Crystals that contain selenium: transverse speed of sound and minimum optical phonon frequency

Listed here are 8 crystals that contain selenium together with their transverse speed of sound and minimum optical phonon frequency, each obtained from a Stillinger-Weber calculation in LAMMPS.

```
crystal              transverse speed of sound (km/s)  min. optical phonon at Γ (cm⁻¹)
Zn2TeSe (P-4m2)                                   2.4                            107.7
Zn4CdTeSe4 (R3m)                                  2.3                             36.9
Zn3Te2Se (I-4m2)                                  2.2                             74.0
Zn6CdTe4Se3 (R3m)                                 2.1                             25.0
ZnCdTeSe (Pmm2)                                   2.1                             97.1
Cd4Te2SeS (R3m)                                   2.1                             41.8
ZnHgSe2 (P6_3mc)                                  1.8                             31.1
Zn3Hg3Te4Se2 (P3m1)                               1.5                             20.8
```

Zn2TeSe shows the highest minimum optical phonon frequency in the table (107.7 cm⁻¹), while the lowest belongs to Zn3Hg3Te4Se2 (20.8 cm⁻¹). Where the minimum optical phonon frequency is higher, the transverse speed of sound is mostly higher as well. ZnCdTeSe goes against this trend. Its minimum optical phonon frequency is higher than that of Zn4CdTeSe4, 97.1 cm⁻¹ against 36.9 cm⁻¹. Yet its transverse speed of sound is lower, 2.1 km/s against 2.3 km/s.